For 15 point defects in crystals that contain sulfur, the defect formation energy and maximum shift of a host atom were calculated with PBE+D3(BJ) using Quantum ESPRESSO. The results are collected in the following table.

```
crystal,crystal structure,defect,defect formation energy (eV),max. shift of a host atom (Å)
GaIn2S4,P3m1,"In vacancy (4-fold site), cell of 27 atoms",-0.82,0.49
Al4TeSe2S,P3m1,"S vacancy, cell of 31 atoms",4.11,0.21
In4Se3S,P3m1,"Se-on-In antisite (site 3 of 4), cell of 32 atoms",2.25,0.55
SnSeS,P3m1,"S vacancy (site 2 of 4), cell of 35 atoms",1.41,0.63
Al4Se3S,P3m1,"Se interstitial, cell of 33 atoms",-0.28,0.86
GaIn3Se3S,P3m1,"Se vacancy (site 1 of 3), cell of 31 atoms",2.06,0.29
Ga4Se3S,P3m1,"Ga-on-Se antisite (site 1 of 3), cell of 32 atoms",2.93,0.11
AlPS4,P222,"Al vacancy (site 1 of 2), cell of 23 atoms",4.18,1.03
In2SeS,R3m,"S vacancy, cell of 27 atoms",2.56,0.31
GeSnS4,P3m1,"Sn-on-Ge antisite, cell of 24 atoms",-0.60,0.10
BiSCl,Pnma,"H interstitial, cell of 25 atoms",1.06,0.48
GaInS2,R3m,"S vacancy (next to 3 In), cell of 27 atoms",1.90,0.31
SnS2,CdI2 type,"Sn vacancy, −1.2% biaxial strain in the (0001) plane, cell of 26 atoms",2.87,0.76
CuBiSCl2,Cmcm,"S interstitial, cell of 31 atoms",1.04,1.08
Ga3InSe3S,P3m1,"In interstitial, cell of 33 atoms",1.70,0.35
```

The maximum shift of a host atom ranges from 0.10 Å for the Sn-on-Ge antisite in GeSnS4 to 1.08 Å for the S interstitial in CuBiSCl2. The table does not suggest any clear connection between the defect formation energy and the maximum shift of a host atom.

Of the crystals in the table, 5 contain gallium. Their mean maximum shift of a host atom is 0.31 Å, while that of the other crystals is 0.60 Å. For the H interstitial in BiSCl and the S interstitial in CuBiSCl2 the defect formation energy is 1.06 eV and 1.04 eV, nearly equal, whereas the maximum shift of a host atom is clearly different, 0.48 Å and 1.08 Å.

The defect energies are for neutral defects, with atoms exchanged against the pure elements.